**Crystals of four elements: transverse speed of sound, elastic constant C13 and elastic constant C12**

MACE calculations with MACE-MPA-0 gave the transverse speed of sound, elastic constant C13 and elastic constant C12 of the 13 crystals of four elements set out in the table.

```
crystal      structure  transverse speed of sound (km/s)  C13 (GPa)  C12 (GPa)
HfTiMoN3          I4mm                               3.4      172.1     253.50
GaInBi2O6        P-6m2                               2.4      113.1     110.35
LuTaSi2O8        I-4m2                               3.8      129.0      70.57
Cs2AuSbI6       P4/mmm                               1.2       10.2      11.68
Zn5BeTeS5         P3m1                               2.7       36.4      51.71
Li2PtOsO6          R-3                               2.9      102.0      86.41
Ba3ZrHf2O9      P4/mmm                               3.5       85.8      86.28
HfNbGe2O8        I-4m2                               3.5      138.8      76.04
Si3Ge2Sn2C3       P3m1                               2.7       67.3      81.19
TaNbCN             P-6                               2.7      195.6     234.78
Ba2TaAsO6       P4/mmm                               3.0       76.7      74.30
TiVSiC             R3m                               3.9      112.7     120.60
Zn2Hg2SeS3        P3m1                               1.8       35.5      40.87
```

For elastic constant C13, the extremes are TaNbCN at 195.6 GPa and Cs2AuSbI6 at 10.2 GPa, the former being the highest and the latter the lowest in the set. On the whole, crystals with a higher elastic constant C12 also have a higher elastic constant C13. The tendency is not without exceptions. Ba3ZrHf2O9 goes against this: its elastic constant C12 is higher than that of LuTaSi2O8 (86.28 GPa against 70.57 GPa), yet its elastic constant C13 is lower (85.8 GPa against 129.0 GPa).